This report covers 13 single layers that contain sulfur. For each of them I calculated the ionisation energy and electron affinity with HSEsol in VASP 6.6.1, and the table gives the values. The starting point was a set of structures relaxed earlier with PBE.

\begin{tabular}{lrr}
\hline
crystal & ionisation energy (eV) & electron affinity (eV) \\
\hline
SnSeS & 6.8 & 5.2 \\
W3MoS8 & 6.2 & 4.0 \\
MoS2 & 6.4 & 4.2 \\
ZrHfSn4S12 & 7.4 & 5.5 \\
MgSnP2S6 & 6.3 & 3.7 \\
LaBiSeSO & 5.6 & 4.4 \\
Al4Ga2Se3S3 & 6.6 & 3.8 \\
HfSn2S6 & 7.3 & 5.5 \\
As4SeS5 & 6.6 & 3.5 \\
GeSnS4 & 7.2 & 5.4 \\
Sc2Se2S & 7.0 & 4.8 \\
VS2 & 6.7 & 5.5 \\
CrS2 & 6.4 & 4.9 \\
\hline
\end{tabular}

Among these results, LaBiSeSO has the lowest ionisation energy (5.6 eV) and ZrHfSn4S12 the highest ionisation energy (7.4 eV). Broadly, a crystal with a larger electron affinity also has a higher ionisation energy in these results.

The trend fails for LaBiSeSO and As4SeS5. LaBiSeSO leads in electron affinity, 4.4 eV to 3.5 eV, and yet its ionisation energy of 5.6 eV is lower than the 6.6 eV of As4SeS5. For the 5 entries that contain tin, I get a mean ionisation energy of 7.0 eV. The other crystals give a mean of 6.4 eV.